Crystals that contain scandium: band gap and effective hole mass

For 13 crystals that contain scandium, the band gap and effective hole mass were calculated with PBEsol using Quantum ESPRESSO, and the results are given below.

```
crystal	band gap (eV)	hole mass (mₑ)
LaScAl2O6 (I-42m)	3.1	1.0
ScInSiSnO7 (P1)	2.8	2.8
ScNbO4 (Pc)	2.7	3.6
Sc2Al3InN6 (P31m)	2.6	3.2
Sc2BN3 (P6_3mc)	2.3	2.6
LaScAl2O6 (P4/mmm)	2.0	0.8
Sc2AlB5N8 (Cm)	1.9	1.4
ScAlN2 (P-6m2)	1.7	0.4
Sc5Al3N8 (P-6m2)	1.2	0.4
YScAl4N6 (Pm)	1.2	0.4
Sc5AlN6 (P-6m2)	0.7	0.4
YSc2Al3N6 (P2/m)	0.7	0.3
ScGaAsN (P3m1)	0.4	0.2
```

- Crystals with a larger effective hole mass mostly have a larger band gap as well.
- An exception is Sc2Al3InN6, whose effective hole mass of 3.2 mₑ is larger than that of LaScAl2O6 (I-42m) (1.0 mₑ), while its band gap, 2.6 eV, is smaller than that of LaScAl2O6 (I-42m), 3.1 eV.
- Grouping the crystals shows that the 4 which contain oxygen reach a mean band gap of 2.6 eV, against 1.4 eV for the others.
- Among these crystals, the band gap is largest for LaScAl2O6 (I-42m) (3.1 eV) and smallest for ScGaAsN (0.4 eV).

Compared with measurements, band gaps from PBEsol are usually too small.